The table below lists the mean nearest-neighbour distance, density of states near the Fermi level and Fermi velocity of 10 elemental crystals, calculated with AM05 in Quantum ESPRESSO 7.5.

| crystal | structure | mean nearest-neighbour distance (Å) | DOS within 0.2 eV of the Fermi level (states/eV per atom) | mean Fermi velocity (×10⁵ m/s) |
|---|---|---|---|---|
| Co | fcc | 2.446 | 1.116 | 3.87 |
| Mo | hcp | 2.732 | 1.275 | 5.26 |
| Pd | I4/mmm | 2.680 | 1.484 | 4.25 |
| Nb | fcc | 2.944 | 1.455 | 5.28 |
| Ni | I4/mmm | 2.394 | 1.450 | 3.10 |
| Au | fcc | 2.883 | 0.282 | 13.45 |
| Mo | fcc | 2.801 | 1.239 | 5.63 |
| Se | Pm-3m | 2.779 | 0.496 | 15.81 |
| Au | I4/mmm | 2.830 | 0.282 | 13.79 |
| Te | Pm-3m | 3.156 | 0.576 | 15.44 |

- The mean nearest-neighbour distance ranges from 2.394 Å for Ni up to 3.156 Å for Te.
- The table suggests that the Fermi velocity generally follows the mean nearest-neighbour distance: crystals whose mean nearest-neighbour distance is larger mostly have a Fermi velocity that is higher too.
- Looking closely, Nb and Se do not fit the pattern. The mean nearest-neighbour distance is 2.944 Å for Nb and 2.779 Å for Se, while the Fermi velocity is 5.28 ×10⁵ m/s for Nb and 15.81 ×10⁵ m/s for Se, so the Fermi velocity of Nb is lower.
- Although the mean nearest-neighbour distance of Mo (fcc), 2.801 Å, is close to that of Se, 2.779 Å, the Fermi velocity of the two is clearly different: 5.63 ×10⁵ m/s against 15.81 ×10⁵ m/s.